## Table of outward shift of the neighbours and maximum shift of a host atom for point defects in crystals that contain carbon

This table collects calculated outward shift of the neighbours and maximum shift of a host atom for 18 point defects in crystals that contain carbon. The method throughout is GFN1-xTB, and the program is tblite.

```
crystal,crystal structure,defect,mean outward shift of neighbours (Å),max. shift of a host atom (Å)
Ti8C5,R-3m,"C vacancy (site 2 of 3), cell of 25 atoms",-0.01,0.02
Ti2CN,R-3m,"C-on-N antisite, cell of 28 atoms",0.00,0.03
Ti4CN3,P4/mmm,"C-on-N antisite (site 2 of 2), cell of 32 atoms",0.00,0.03
Ti5CN4,C2/m,"C-on-N antisite (site 2 of 2), cell of 30 atoms",0.00,0.04
Si3Ge4C,P3m1,"Ge-on-Si antisite (site 3 of 3), cell of 32 atoms",0.02,0.05
Si2GeC3,P3m1,"C vacancy (next to 3 Ge and 1 Si), cell of 23 atoms",-0.05,0.07
V2C,CdI2 type,"V vacancy, +2.25% biaxial strain in the (0001) plane, cell of 26 atoms",0.07,0.07
V4C3N,Pm-3m,"C vacancy, cell of 31 atoms",-0.07,0.08
Ti3CN2,P2_1/m,"Ti vacancy (next to 2 C and 4 N), cell of 23 atoms",0.09,0.14
NbSi3C4,P3m1,"Si-on-Nb antisite, cell of 32 atoms",-0.23,0.25
Si5SnC6,P3m1,"C-on-Si antisite (site 4 of 5), cell of 48 atoms",-0.24,0.30
TaSi3C4,P3m1,"C vacancy (site 1 of 4), cell of 31 atoms",-0.06,0.31
TiSi4C5,Cm,"C-on-Si antisite (site 4 of 4), cell of 30 atoms",-0.29,0.31
SiC,P3m1,"Si vacancy (site 1 of 3), cell of 23 atoms",0.29,0.32
Ge5C,P-62m,"C vacancy, cell of 35 atoms",0.44,0.44
Si4Ge2SnC3,P3m1,"Sn-on-Si antisite (site 3 of 4), cell of 30 atoms",0.45,0.46
Si4SnC5,R3m,"C vacancy (site 5 of 5), cell of 39 atoms",-0.15,0.49
Si5Ge2SnC4,Cm,"Si vacancy (site 1 of 5), cell of 23 atoms",0.80,0.87
```

For these crystals the maximum shift of a host atom and the outward shift of the neighbours appear unrelated, at least in any way that is clear from the table. Of the crystals listed, 4 contain tin. Their mean maximum shift of a host atom is 0.53 Å, while that of the others is 0.15 Å. Among these crystals the maximum shift of a host atom is largest for the Si vacancy in Si5Ge2SnC4 and smallest for the C vacancy in Ti8C5, with values of 0.87 Å and 0.02 Å.